For 10 films with (0001) faces, we calculated the density of states near the Fermi level, surface energy, work function and mean nearest-neighbour distance with PBEsol, using Quantum ESPRESSO 7.5, and the results are collected in the table below.

| crystal | crystal structure | film | DOS within 0.2 eV of the Fermi level (states/eV per atom) | surface energy (J/m²) | work function (eV) | mean nearest-neighbour distance (Å) |
|---|---|---|---|---|---|---|
| TiNi3(0001) | P6_3/mmc | 18.5 Å | 0.44 | 2.423 | 5.095 | 2.458 |
| CoNi2(0001) | P-3m1 | 12.0 Å | 1.26 | 2.237 | 5.047 | 2.427 |
| Ti(0001) | hcp | 13.8 Å | 1.46 | 2.168 | 4.513 | 2.747 |
| Cu(0001) | P6_3/mmc | 14.5 Å | 0.33 | 1.633 | 4.969 | 2.510 |
| Ti3Pb(0001) | P6_3/mmc | 4.7 Å | 1.97 | 1.509 | 4.228 | 2.740 |
| Ti3S4(0001) | P6_3/m | 6.7 Å | 0.80 | 1.083 | 4.730 | 2.328 |
| La(0001) | P6_3/mmc | 8.8 Å | 1.82 | 0.797 | 3.269 | 3.531 |
| Li(0001) | hcp | 20.0 Å | 0.50 | 0.522 | 3.283 | 2.997 |
| Pb(0001) | hcp | 8.8 Å | 0.94 | 0.481 | 4.168 | 3.439 |
| In(0001) | P6_3/mmc | 5.4 Å | 0.66 | 0.441 | 4.093 | 3.297 |

Crystals with a larger mean nearest-neighbour distance tend to have a smaller work function. Compare TiNi3(0001) with Ti3S4(0001). The mean nearest-neighbour distance is larger for TiNi3(0001) (2.458 Å against 2.328 Å), but the work function of TiNi3(0001) is larger (5.095 eV against 4.730 eV). The same kind of exception also appears for Pb(0001) and Li(0001), where the larger mean nearest-neighbour distance belongs to Pb(0001) (3.439 Å against 2.997 Å) and yet the work function of Pb(0001) is larger, at 4.168 eV compared with 3.283 eV for Li(0001). Of all the entries, TiNi3(0001) reaches the largest work function, 5.095 eV, whereas La(0001) shows the smallest, 3.269 eV.